### Densities of states near the Fermi level across crystals of three elements

Table of densities of states near the Fermi level for 12 crystals of three elements. The calculations were done in FLEUR with PBEsol. All geometries had been relaxed with LDA before this step. Mean atomic mass comes straight from the formula, not from the calculations.

```
crystal	structure	mean atomic mass (u)	DOS within 0.2 eV of the Fermi level (states/eV per atom)
TiNbCo6	P4/mmm	61.80	1.037
NbCo6Mo	P4/mmm	67.81	0.930
NbVCo6	P4/mmm	62.18	0.898
VCoS4	Cmmm	39.69	0.627
Al6Co2Ni	P-3m1	37.61	0.589
Na2MgCd	P6_3/mmc	45.67	0.506
Ni4PtGe3	Pm	80.97	0.498
KZn2Al2	I4/mmm	44.76	0.459
TiSiGe	C2/c	49.53	0.355
Co2NiGe6	P-3m1	68.04	0.290
LaNdH6	R-3m	36.15	0.211
Ga2SeO2	I4/mmm	50.08	0.178
```

The density of states near the Fermi level of TiNbCo6 is highest in the table at 1.037 states/eV per atom, while that of Ga2SeO2 is lowest at 0.178 states/eV per atom. We see no clear connection between density of states near the Fermi level and mean atomic mass for these crystals.